### Films that contain platinum compared by mean nearest-neighbour distance and surface energy

This table summarises the mean nearest-neighbour distance and surface energy of 10 films that contain platinum. The values are not measured but were calculated with PET-OMat-S in UPET 0.3.1.

| crystal | crystal structure | film | mean nearest-neighbour distance (Å) | surface energy (J/m²) |
|---|---|---|---|---|
| Ni6Pt(11-20) | R-3m | 6.4 Å | 2.414 | 2.246 |
| Mn3Pt(0001) | P6_3/mmc | 8.0 Å | 2.464 | 2.175 |
| Ti2PdPtSi2(100) | Pmn2_1 | 3.8 Å | 2.509 | 1.947 |
| FeNi2Pt(110) | Pmmm | 6.4 Å | 2.515 | 1.807 |
| Al3CoPtIr(110) | P4mm | 4.1 Å | 2.527 | 1.767 |
| Zn2NiPt(110) | Pmmm | 10.7 Å | 2.559 | 1.277 |
| PdPtSi(110) | half-Heusler | 6.1 Å | 2.438 | 1.201 |
| Ag3Pt(111) | Cu3Au type | 9.3 Å | 2.842 | 0.911 |
| YCdPt(110) | I4mm | 10.3 Å | 2.875 | 0.801 |
| PtTe(10-10) | NiAs type | 11.0 Å | 2.787 | 0.315 |

As a rule, though with some exceptions, the crystals with a larger mean nearest-neighbour distance are those with a lower surface energy. One departure concerns FeNi2Pt(110) and PdPtSi(110). With a mean nearest-neighbour distance of 2.515 Å, FeNi2Pt(110) exceeds PdPtSi(110) (2.438 Å), while its surface energy, at 1.807 J/m², is higher than that of PdPtSi(110), at 1.201 J/m². The surface energy ranges from 0.315 J/m² for PtTe(10-10) to 2.246 J/m² for Ni6Pt(11-20).